The shear modulus and mean nearest-neighbour distance of crystals of three elements

For this report I calculated the shear modulus and mean nearest-neighbour distance of 13 crystals of three elements with PET-OMat-S+D3(BJ), using UPET 0.3.1, and the results are collected in the table.

```
crystal,structure,shear modulus (GPa),mean nearest-neighbour distance (Å)
Sr4Se3S,Pm-3m,30,3.0835
BiSb3Se6,R3m,20,2.8486
TaNbSb2,P1,65,2.7726
Al2SbAs,P3m1,31,2.5171
ZnCdCl4,P2/m,10,2.5092
GaIn4P5,Cm,34,2.4738
ZnCd3S4,Pmm2,20,2.4367
Al3Se2S,Cm,17,2.3838
ScInN2,P-4m2,44,2.1182
CaTiO3,cubic perovskite,106,2.0910
SiSn3C4,P-43m,101,2.0185
B4AsP3,R3m,144,1.9564
Si5GeN8,I-4,147,1.7481
```

Of all the crystals in the table, Si5GeN8 has the highest shear modulus (147 GPa) and ZnCdCl4 the lowest (10 GPa). Crystals with a higher shear modulus mostly have a smaller mean nearest-neighbour distance, though this is a tendency and not a strict rule.

I noticed at least one case that does not fit. With 65 GPa, the shear modulus of TaNbSb2 is higher than the 17 GPa of Al3Se2S, but the mean nearest-neighbour distance of TaNbSb2 is larger, at 2.7726 Å against 2.3838 Å. If I only take the 3 crystals that contain selenium, the mean shear modulus is 22 GPa. The other crystals give a mean of 70 GPa.